## The elastic constant C44, elastic constant C12 and Young's modulus of crystals that contain antimony

We calculated the elastic constant C44, elastic constant C12 and Young's modulus of 12 crystals that contain antimony. The calculations used MACE-MPA-0 and were run in MACE 0.3.16.

| crystal | structure | C44 (GPa) | C12 (GPa) | Young's modulus (GPa) |
|---|---|---|---|---|
| Sc4Sb2O | I4/mmm | 3.35 | 62.94 | 48 |
| In3SbN2 | I-4m2 | 6.74 | 55.09 | 28 |
| Li4GaIn2Sb | R-3m | 9.90 | 21.88 | 32 |
| MgZnGe2Sb4 | I-4 | 15.49 | 40.49 | 32 |
| Ga3InSb4 | P3m1 | 21.01 | 34.15 | 61 |
| Ag3Ir3Sb2 | P4mm | 23.11 | 125.97 | 79 |
| Al2Ga2Sb3P | R3m | 24.37 | 37.30 | 69 |
| Mn2CoAgSb2 | R3m | 28.05 | 70.85 | 70 |
| Ga2B2Sb3P | R3m | 29.86 | 40.61 | 80 |
| Al2SbP | P3m1 | 30.69 | 50.95 | 82 |
| K2SrSb2O7 | I4/mmm | 32.88 | 35.62 | 114 |
| La3Sb2S | P-3m1 | 46.96 | 32.37 | 78 |

The highest elastic constant C44 belongs to La3Sb2S, at 46.96 GPa. The lowest belongs to Sc4Sb2O, at 3.35 GPa. The elastic constant C44 and the Young's modulus tend to rise together. A higher elastic constant C44 usually comes with a higher Young's modulus. Mn2CoAgSb2 and Ag3Ir3Sb2 go against this. Mn2CoAgSb2 has a higher elastic constant C44 (28.05 GPa against 23.11 GPa), yet its Young's modulus is lower (70 GPa against 79 GPa). The 3 crystals that contain indium have a mean elastic constant C44 of 12.55 GPa. The others have a mean of 26.08 GPa.